Mean nearest-neighbour distance and density across crystals that contain niobium

This brief covers 19 crystals that contain niobium. The mean nearest-neighbour distance and density in the table come from my GFN1-xTB calculations in tblite 0.8.0. The mean atomic mass is not a calculated result. It follows directly from the formula.

```
crystal	structure	mean nearest-neighbour distance (Å)	density (g/cm³)	mean atomic mass (u)
NbSi7C8	P3m1	1.9390	3.449	24.10
TiNbS4	Cmmm	2.3569	3.995	44.84
Zr2HfNbS8	C222	2.4777	4.411	59.19
TiNbMo2S8	P3m1	2.4272	4.749	49.10
Ta2NbSi9C12	P31m	1.9407	4.939	35.49
NbMoS4	Pmma	2.4260	5.182	52.85
HfNb3S8	I-42m	2.4628	5.347	59.47
NbMo3Se2S6	P3m1	2.4697	5.698	60.92
Nb3CoS6	P6_322	2.2926	5.767	53.00
TaNbMo2S8	Imm2	2.4422	5.817	60.19
NbMo3Se4S4	P3m1	2.4973	6.285	68.74
NbW2S6	Cm	2.4103	7.281	72.55
NbW3SeS7	Cm	2.4171	7.705	78.98
Nb4Se3	R-3m	2.6485	7.740	86.93
Nb5TeSeS2	Cm	2.5586	7.880	81.69
Nb5Se4	I4/m	2.6498	7.985	86.71
Nb7V	P2/m	2.7576	8.267	87.66
NbW7	P2/m	2.7738	17.080	172.47
NbW7	Im-3m	2.7875	17.177	172.47
```

Of all entries, NbW7 (Im-3m) shows the largest mean nearest-neighbour distance, 2.7875 Å. At the other end is NbSi7C8, with 1.9390 Å. Crystals with a larger mean nearest-neighbour distance mostly have a higher mean atomic mass as well, though not in every case. I note an exception in Zr2HfNbS8 and NbW3SeS7. The mean nearest-neighbour distance is 2.4777 Å for Zr2HfNbS8 and 2.4171 Å for NbW3SeS7, and the mean atomic mass is 59.19 u and 78.98 u, so the mean atomic mass of Zr2HfNbS8 is lower. Nb7V and NbW7 (P2/m) have nearly the same mean nearest-neighbour distance (2.7576 Å and 2.7738 Å), but clearly different mean atomic masses: 87.66 u and 172.47 u.